Maximum zone-centre phonon frequency without LO shift, Poisson's ratio, elastic constant C44 and lattice parameter a for a set of crystals with the half-Heusler structure that contain silicon

We calculated maximum zone-centre phonon frequency without LO shift, Poisson's ratio, elastic constant C44 and lattice parameter a for 8 crystals with the half-Heusler structure that contain silicon with MACE-MPA-0. MACE 0.3.16 was used for all runs. The results are listed below.

| crystal | max. phonon at Γ, no LO shift (cm⁻¹) | Poisson's ratio | C44 (GPa) | a (Å) |
|---|---|---|---|---|
| TaPtSi | 236.1 | 0.464 | 11.63 | 5.96 |
| PtMoSi | 234.6 | 0.458 | 42.86 | 5.87 |
| NbPtSi | 239.9 | 0.450 | 17.06 | 5.98 |
| VMoSi | 258.4 | 0.425 | 24.48 | 5.81 |
| VPtSi | 263.9 | 0.398 | 61.15 | 5.79 |
| VCoSi | 333.1 | 0.332 | 75.47 | 5.47 |
| PtRhSi | 324.0 | 0.332 | 56.99 | 5.66 |
| LiTbSi | 397.8 | 0.252 | 44.46 | 6.26 |

Of all crystals listed, TaPtSi has the highest Poisson's ratio (0.464) and LiTbSi the lowest (0.252). Where the maximum zone-centre phonon frequency without LO shift is higher, the Poisson's ratio is mostly lower. The tendency does not hold for TaPtSi and PtMoSi. Here TaPtSi has the higher maximum zone-centre phonon frequency without LO shift, 236.1 cm⁻¹ against 234.6 cm⁻¹, but a higher Poisson's ratio, 0.464 against 0.458. Averaged over the 5 crystals that contain platinum, the Poisson's ratio is 0.420. Over the remaining crystals it is 0.336.